Calculated band gap and ionisation energy for films that contain nitrogen

What follows is a table of 15 films that contain nitrogen. For each, the band gap and ionisation energy come from calculations with r2SCAN, carried out in VASP.

\begin{tabular}{lrrrr}
\hline
crystal & crystal structure & film & band gap (eV) & ionisation energy (eV) \\
\hline
Si3As3N(0001) & P6\_3/m & 3.8 Å & 2.4 & 6.0 \\
LiGe2N3(110) & Cmc2\_1 & 4.8 Å & 2.6 & 5.6 \\
GaAlN2(010) & Cm & 7.9 Å & 2.6 & 5.9 \\
AlN(110) & rock salt & 15.7 Å & 1.7 & 4.7 \\
Sc2AlIn3N6(010) & C2/m & 14.4 Å & 0.6 & 3.9 \\
SrZn2N2(11-20) & P-3m1 & 5.4 Å & 0.3 & 3.4 \\
GaN(110) & zinc blende & 9.5 Å & 1.9 & 5.9 \\
TaNO(001) & C2/m & 6.4 Å & 2.3 & 6.2 \\
YN(001) & rock salt & 12.1 Å & 0.6 & 3.3 \\
In2AsN(100) & Pmn2\_1 & 7.8 Å & 1.0 & 5.3 \\
Li4HN(001) & I4\_1/a & 9.8 Å & 1.2 & 2.4 \\
AlB2N3(010) & Cc & 4.0 Å & 3.0 & 6.0 \\
LiSi2N3(110) & Cmc2\_1 & 9.2 Å & 4.2 & 5.7 \\
CaCd2C3N6(010) & C2/m & 10.7 Å & 2.9 & 5.5 \\
InN(11-20) & wurtzite & 5.4 Å & 0.6 & 5.3 \\
\hline
\end{tabular}

As a rule of thumb, the band gap follows the ionisation energy here. A crystal whose ionisation energy is higher mostly has a band gap that is larger. One exception is TaNO(001). Its ionisation energy of 6.2 eV is higher than the 5.7 eV of LiSi2N3(110), but its band gap, at 2.3 eV, is smaller than that of LiSi2N3(110), at 4.2 eV. Likewise, when GaN(110) is compared with CaCd2C3N6(010), the ionisation energy is higher for GaN(110) (5.9 eV, against 5.5 eV for CaCd2C3N6(010)), but the band gap of GaN(110) is smaller than that of CaCd2C3N6(010), with 1.9 eV against 2.9 eV. The crystals LiGe2N3(110) and LiSi2N3(110) have nearly the same ionisation energy, 5.6 eV and 5.7 eV, yet their band gap differs clearly: 2.6 eV against 4.2 eV. No crystal here exceeds TaNO(001) in ionisation energy, which reaches 6.2 eV, and none falls below Li4HN(001), at 2.4 eV.